The table below lists the density, volume per atom and formation energy of 10 crystals that contain arsenic, all calculated with PBEsol in VASP.

| crystal | density (g/cm³) | volume per atom (Å³) | formation energy (eV/atom) |
|---|---|---|---|
| CuAsN2 (C2) | 6.018 | 11.5 | 0.471 |
| Co2As (P4/nmm) | 9.078 | 11.8 | -0.177 |
| Al3AsN2 (Imm2) | 3.789 | 13.4 | -0.919 |
| MnAs (Pnma) | 7.954 | 13.6 | -0.329 |
| Al3InAsN3 (P3m1) | 4.561 | 14.2 | -0.599 |
| CuAuAs (P4/nmm) | 11.235 | 16.5 | 0.149 |
| ScAl2As3 (P-6m2) | 4.784 | 18.7 | -0.576 |
| Zr3As (P6_3/mmc) | 7.421 | 19.5 | -0.455 |
| Al2GaBAs4 (Cm) | 4.423 | 20.4 | -0.150 |
| Ga5InAs5P (P3m1) | 5.193 | 23.2 | -0.282 |

For these crystals, density and volume per atom do not follow each other in any clear way. For reference, density equals mean atomic mass over volume per atom. Taking u and Å³ as units, a factor of 1.6605 turns the ratio into g/cm³. The table spans volume per atom values from 11.5 Å³ for CuAsN2 up to 23.2 Å³ for Ga5InAs5P.